### A table of crystals that contain copper with their formation energy, mean nearest-neighbour distance, shear modulus and minimum optical phonon frequency

In this exercise we look at 9 crystals that contain copper. For each one, the formation energy, mean nearest-neighbour distance, shear modulus and minimum optical phonon frequency were calculated with PET-MAD-S 1.6, using UPET 0.3.1.

```
crystal            formation energy (eV/atom)  mean nearest-neighbour distance (Å)  shear modulus (GPa)  min. optical phonon at Γ (cm⁻¹)
ScCuSeS (Pmm2)                         -1.260                                2.379                 12.8                               57
CuAgSnSe3 (Cm)                         -0.313                                2.468                 16.3                               32
TaCu3As2I2 (Cmm2)                      -0.151                                2.461                 18.4                               50
TlCuSeS (Pmm2)                         -0.323                                2.408                 19.7                               45
Cu2AgSbS4 (I-42m)                      -0.289                                2.344                 22.0                               46
Hf2AlCu (Heusler)                      -0.192                                2.838                 22.8                               98
AlCuAgPd (F-43m)                       -0.306                                2.646                 27.8                              133
Cu3Ag2PdSn2 (Pm)                       -0.014                                2.723                 28.4                               55
BeCuSn2As4 (I-4)                       -0.125                                2.374                 29.6                               77
```

There is a clear tendency here: where the formation energy is higher, the shear modulus is usually higher too. Compare TaCu3As2I2 and AlCuAgPd. TaCu3As2I2 has the higher formation energy, -0.151 eV/atom against -0.306 eV/atom. But its shear modulus, 18.4 GPa, is lower than the 27.8 GPa of AlCuAgPd. The 3 crystals that contain selenium have a mean shear modulus of 16.3 GPa. For the others, the mean is 24.8 GPa. Reading down the shear modulus column, BeCuSn2As4 has the highest value at 29.6 GPa, and ScCuSeS has the lowest at 12.8 GPa.